Table of effective hole mass and mean nearest-neighbour distance for a set of crystals that contain lead

This report covers 7 crystals that contain lead. Their effective hole mass and mean nearest-neighbour distance were obtained from r2SCAN calculations carried out in VASP and are given in the following table.

```
crystal,hole mass (mₑ),mean nearest-neighbour distance (Å)
CdPbSe2 (P-4m2),0.67,2.750
LiRePb2O6 (Fm-3m),0.49,2.089
CsRbPb2Br6 (P4/mmm),0.17,3.208
Li8SnPbO8 (Amm2),1.61,1.947
Au2SiPbS4 (I222),0.60,2.295
Nb2PbO6 (R3),2.08,1.983
TlPbBr3 (I4/mcm),0.27,3.083
```

At the upper end of the range, CsRbPb2Br6 reaches a mean nearest-neighbour distance of 3.208 Å. At the lower end stands Li8SnPbO8, with 1.947 Å. In general, the larger the mean nearest-neighbour distance, the smaller the effective hole mass, with some exceptions. This does not hold for CdPbSe2 and LiRePb2O6. The mean nearest-neighbour distance is 2.750 Å for CdPbSe2 and 2.089 Å for LiRePb2O6, while the effective hole mass is 0.67 mₑ and 0.49 mₑ, so the effective hole mass of CdPbSe2 is larger.